### Crystals with the wurtzite structure: band gaps

This table contains band gaps of 16 crystals with the wurtzite structure. The values come from SCAN calculations run in GPAW. Prior to these calculations, all structures had been relaxed with PBE. The column for mean atomic mass is computed from the formula alone.

| crystal | band gap (eV) | mean atomic mass (u) |
|---|---|---|
| InN | 0.0 | 64.4 |
| GaSb | 0.0 | 95.7 |
| WN | 0.0 | 98.9 |
| ZnO | 1.1 | 40.7 |
| AlSb | 1.2 | 74.4 |
| BP | 1.3 | 20.9 |
| ZnTe | 1.4 | 96.5 |
| GaP | 1.6 | 50.3 |
| ZnSe | 1.7 | 72.2 |
| GaN | 2.2 | 41.9 |
| BeTe | 2.5 | 68.3 |
| ZnS | 2.6 | 48.7 |
| BeSe | 3.7 | 44.0 |
| BeS | 4.1 | 20.5 |
| AlN | 4.7 | 20.5 |
| BeO | 8.3 | 12.5 |

The data show a tendency for mean atomic mass to decrease as band gap increases: entries with a larger band gap mostly have a lower mean atomic mass. Compared with ZnO, BeTe has a larger band gap (2.5 eV against 1.1 eV) but a higher mean atomic mass (68.3 u against 40.7 u), contrary to the tendency. Going down the group in AlN 4.7 eV, GaN 2.2 eV, InN 0.0 eV, the band gap becomes smaller each time. Of the crystals listed, 4 contain beryllium. Their mean band gap is 4.7 eV, against 1.5 eV for the others.